Table of distance to the site's neighbours and substitution energy for point defects in crystals that contain molybdenum

Values of distance to the site's neighbours and substitution energy for 14 point defects in crystals that contain molybdenum are given below. They were computed with the unnamed code using r2SCAN+rVV10.

```
crystal     crystal structure                                                                defect  mean distance to neighbours (Å)  substitution energy (eV)
MoSeS                   P-6m2                                            As-doped, cell of 24 atoms                           2.5289                       1.7
VMoN2                P6_3/mmc                                             W-doped, cell of 32 atoms                           2.0812                       1.6
Mo4Te4Se3S               P3m1                                            Sb-doped, cell of 36 atoms                           2.7571                       1.1
WMoTe2S2                P-6m2  Cr-doped, −1.6% biaxial strain in the (0001) plane, cell of 24 atoms                           2.3947                       1.1
WMo3Te7Se                P3m1                                            Cr-doped, cell of 48 atoms                           2.6412                       1.0
MoTe2                P6_3/mmc                                            Mn-doped, cell of 24 atoms                           2.6896                       1.0
Ti2MoSi2               P4/mbm                                            Cr-doped, cell of 30 atoms                           2.5033                       0.9
MoSi2                  I4/mmm                                            Cr-doped, cell of 27 atoms                           2.5600                       0.9
NbMo3C2N2                P3m1                                             B-doped, cell of 32 atoms                           2.2165                       0.3
Al5Mo                    R-3c                                            Ga-doped, cell of 48 atoms                           2.7829                       0.3
MoS2                 P6_3/mmc  W-doped, +0.75% biaxial strain in the (0001) plane, cell of 24 atoms                           2.4014                       0.2
TaMoS4                  P-6m2                                            Nb-doped, cell of 24 atoms                           2.4574                      −0.8
W3MoTe4Se4                 Pm                                            Ta-doped, cell of 24 atoms                           2.7149                      −0.8
WMo2Te4Se2               P3m1                                             S-doped, cell of 63 atoms                           2.3984                      −1.2
```

No clear dependence of substitution energy on distance to the site's neighbours is apparent in these data. For Mn-doped MoTe2 and Ta-doped W3MoTe4Se4, distance to the site's neighbours is nearly the same, 2.6896 Å and 2.7149 Å. Substitution energy, at 1.0 eV and −0.8 eV, is clearly different. Among the crystals listed, distance to the site's neighbours is largest for Ga-doped Al5Mo and smallest for W-doped VMoN2, with 2.7829 Å and 2.0812 Å respectively. Each defect is neutral, and its energy is computed for atoms exchanged with the pure elements.